Below are the c/a ratio, band gap and lattice parameter a of 6 crystals of space group P4/nmm that contain oxygen. They were calculated, not measured. The method was PBEsol, and the program was the unnamed code. Unlike the other columns, the mean atomic mass is fixed by the formula.

\begin{tabular}{lrrrr}
\hline
crystal & c/a & band gap (eV) & a (Å) & mean atomic mass (u) \\
\hline
YOF & 1.423 & 5.03 & 3.81 & 41.3 \\
SnO & 1.209 & 0.00 & 3.77 & 67.4 \\
LaFeAsO & 2.137 & 0.00 & 3.97 & 71.4 \\
LaAgSO & 2.196 & 1.32 & 4.03 & 73.7 \\
LaZnSbO & 2.250 & 0.00 & 4.19 & 85.5 \\
CuBiSeO & 2.283 & 0.31 & 3.90 & 91.9 \\
\hline
\end{tabular}

The c/a ratio and the lattice parameter a tend to rise together. This holds for most, though not necessarily all, entries. CuBiSeO and LaAgSO go against this tendency. CuBiSeO has the larger c/a ratio, 2.283 against 2.196. Yet its lattice parameter a is smaller, 3.90 Å against 4.03 Å. The 3 crystals that contain lanthanum have a mean lattice parameter a of 4.06 Å. The others have a mean of 3.83 Å. The lattice parameter a ranges from 3.77 Å for SnO to 4.19 Å for LaZnSbO.